What you see in the table are the mean nearest-neighbour distance and elastic constant C12 of 13 crystals of three elements, calculated with PBEsol using VASP 6.6.1. The mean atomic mass is just the formula's atomic masses averaged, so it is not an output of the calculations.

| crystal | mean atomic mass (u) | mean nearest-neighbour distance (Å) | C12 (GPa) |
|---|---|---|---|
| Ba2SbCl (R-3m) | 108.0 | 3.368 | 18 |
| AlIn3O6 (R3) | 46.7 | 1.996 | 155 |
| Rb2SnCl6 (Fm-3m) | 55.8 | 2.695 | 10 |
| CaPbBi2 (P4/mmm) | 166.3 | 3.431 | 41 |
| ZrTaC2 (P4/mmm) | 74.0 | 2.265 | 199 |
| La3GaN4 (Pm-3m) | 67.8 | 2.553 | 112 |
| GeSb2O6 (P-31m) | 45.8 | 2.048 | 128 |
| TaNbB2 (P4/mmm) | 73.9 | 2.284 | 215 |
| LiRuPb2 (Heusler) | 130.6 | 2.900 | 81 |
| Mg3BiH3 (Pm-3m) | 40.7 | 2.642 | 14 |
| YCdPb (half-Heusler) | 136.2 | 3.006 | 47 |
| TaMo3C4 (Pm-3m) | 64.6 | 2.182 | 163 |
| Ca3SbN (Pm-3m) | 51.2 | 2.605 | 26 |

As a rough pattern, crystals with a higher elastic constant C12 tend to have a smaller mean nearest-neighbour distance, though not every pair follows it. Not every pair fits. For CaPbBi2 the elastic constant C12 is 41 GPa and for Rb2SnCl6 it is 10 GPa, so CaPbBi2 is ahead there. Its mean nearest-neighbour distance, however, is larger: 3.431 Å for CaPbBi2, 2.695 Å for Rb2SnCl6. Look also at TaNbB2 and AlIn3O6. Here TaNbB2 has the higher elastic constant C12, 215 GPa against 155 GPa, while its mean nearest-neighbour distance, at 2.284 Å, is larger than that of AlIn3O6, which is 1.996 Å. The elastic constant C12 spans from 10 GPa for Rb2SnCl6 up to 215 GPa for TaNbB2.